### A table of band gap, density and lattice parameter a for crystals of space group P4/nmm

Calculated band gap, density and lattice parameter a are given for 10 crystals of space group P4/nmm, using PBE+D3 as implemented in CP2K 2026.2.

```
crystal  band gap (eV)  density (g/cm³)   a (Å)
LiHO               4.2              1.6  3.5690
SrIBr              3.0              4.2  5.4805
SrSbP              0.0              4.6  4.4400
MgSnO2             1.6              4.7  3.9368
BaSnF4             3.7              5.0  4.4670
RbCuTe             0.5              5.2  4.6534
CuSnO2             0.0              5.9  3.8575
AgI                1.3              6.1  4.4800
LaCuSb2            0.0              7.5  4.3829
PbO                1.4              8.8  4.0771
```

We see no systematic dependence of lattice parameter a on band gap here. A mean lattice parameter a of 3.8601 Å is found for the 4 crystals that contain oxygen. The remaining crystals average 4.6506 Å.